Listed here are elastic constant C12, Young's modulus, maximum zone-centre phonon frequency without LO shift and elastic constant C13 for 9 crystals of space group P4/mmm. The values were obtained from calculations with MACE-MPA-0 in MACE.

| crystal | C12 (GPa) | Young's modulus (GPa) | max. phonon at Γ, no LO shift (cm⁻¹) | C13 (GPa) |
|---|---|---|---|---|
| KYHf2O6 | 80.46 | 216.2 | 812.88 | 96 |
| Sr3Fe2CuO6 | 103.38 | 135.0 | 421.55 | 31 |
| MnCd2Cu | 56.56 | 83.4 | 183.12 | 76 |
| Sr2TiCrO6 | 104.03 | 222.6 | 597.07 | 103 |
| Cs2LiInI6 | 7.87 | 13.4 | 166.25 | 6 |
| Ta5Nb2Ru7 | 134.84 | 168.2 | 173.65 | 153 |
| Ti3NbN4 | 240.65 | 361.8 | 522.21 | 109 |
| ZrZn2Al | 82.57 | 192.3 | 284.33 | 78 |
| V3Zn8Pd | 104.54 | 145.4 | 244.59 | 101 |

Of the listed crystals, Ti3NbN4 has the highest Young's modulus, at 361.8 GPa, and Cs2LiInI6 the lowest, at 13.4 GPa. Crystals with a higher maximum zone-centre phonon frequency without LO shift mostly have a higher Young's modulus as well. One exception is given by KYHf2O6 and Ti3NbN4, with values of maximum zone-centre phonon frequency without LO shift of 812.88 cm⁻¹ and 522.21 cm⁻¹ and values of Young's modulus of 216.2 GPa and 361.8 GPa. Here the crystal with the higher maximum zone-centre phonon frequency without LO shift, KYHf2O6, has the lower Young's modulus. A second departure is seen between Sr3Fe2CuO6 and Ta5Nb2Ru7. The maximum zone-centre phonon frequency without LO shift is higher for Sr3Fe2CuO6 (421.55 cm⁻¹) than for Ta5Nb2Ru7 (173.65 cm⁻¹), whereas the Young's modulus is lower for Sr3Fe2CuO6 (135.0 GPa) than for Ta5Nb2Ru7 (168.2 GPa).